**Formation energy, elastic constant C11, mean nearest-neighbour distance and density in a set of crystals of three elements**

This entry holds the formation energy, elastic constant C11, mean nearest-neighbour distance and density of 11 crystals of three elements, as calculated with PET-OMAD-S in UPET.

```
crystal   structure  formation energy (eV/atom)  C11 (GPa)  mean nearest-neighbour distance (Å)  density (g/cm³)
Sn2SbCl       P-6m2                       −0.30         50                                3.070            5.565
SrMg2Si2      P-3m1                       −0.06         58                                2.807            2.508
Li2InAg     Heusler                       −0.26         48                                2.769            6.009
CuAu2Sn3      P-3m1                       −0.17        110                                2.699           10.716
Li2CuAs    P6_3/mmc                       −0.51        154                                2.491            4.335
PtSn3S8        R-3m                       −0.44         72                                2.463            4.987
Ca2ZnP2      I4/mmm                       −0.85         83                                2.451            2.752
ZnSiP2        I-42d                       −0.32        139                                2.278            3.447
Ti3InN        Pm-3m                       −1.01        206                                2.246            6.333
AlGa5N6        P3m1                       −0.76        340                                1.932            5.663
TlCN2      P6_3/mmc                        0.36         53                                1.574            6.152
```

The highest elastic constant C11 in the table belongs to AlGa5N6 (340 GPa), the lowest to Li2InAg (48 GPa). On the whole, the elastic constant C11 falls as the formation energy rises: where the formation energy is higher, the elastic constant C11 is mostly lower. Compare SrMg2Si2 and Sn2SbCl: formation energy −0.06 eV/atom and −0.30 eV/atom, elastic constant C11 58 GPa and 50 GPa. Here the crystal with the higher formation energy has the higher elastic constant C11, against the trend. For the 3 entries that contain nitrogen, the mean elastic constant C11 is 200 GPa. The remaining entries give 89 GPa.